## Mean nearest-neighbour distance and Poisson's ratio across crystals of space group P6_3/mmc

We calculate the mean nearest-neighbour distance and Poisson's ratio of 13 crystals of space group P6_3/mmc with PBEsol, using the unnamed plane-wave code, and collect the results below.

\begin{tabular}{lrr}
\hline
crystal & mean nearest-neighbour distance (Å) & Poisson's ratio \\
\hline
Pt2Sn3 & 2.72 & 0.37 \\
Mn3Si & 2.47 & 0.35 \\
YN & 2.30 & 0.33 \\
Ti2Zn & 2.62 & 0.32 \\
Rb3Cr2Cl9 & 2.54 & 0.28 \\
V2InN & 2.22 & 0.27 \\
V2SnC & 2.24 & 0.26 \\
Zr2TlC & 2.50 & 0.23 \\
Ti2AlB & 2.35 & 0.23 \\
YTaN2 & 2.25 & 0.23 \\
Nb3AlC2 & 2.29 & 0.22 \\
MgWN2 & 2.12 & 0.20 \\
VB2 & 1.87 & 0.16 \\
\hline
\end{tabular}

The Poisson's ratio and the mean nearest-neighbour distance mostly increase together across the table. One exception is YN compared with Zr2TlC. Its Poisson's ratio is higher (0.33 against 0.23), while its mean nearest-neighbour distance is smaller (2.30 Å against 2.50 Å). Ti2AlB and V2InN form another counterexample. V2InN carries the higher Poisson's ratio of the two, 0.27 to 0.23, yet V2InN ends up with a smaller mean nearest-neighbour distance, 2.22 Å versus 2.35 Å. At 2.72 Å, the mean nearest-neighbour distance of Pt2Sn3 is the largest in the set. VB2 has the smallest, 1.87 Å.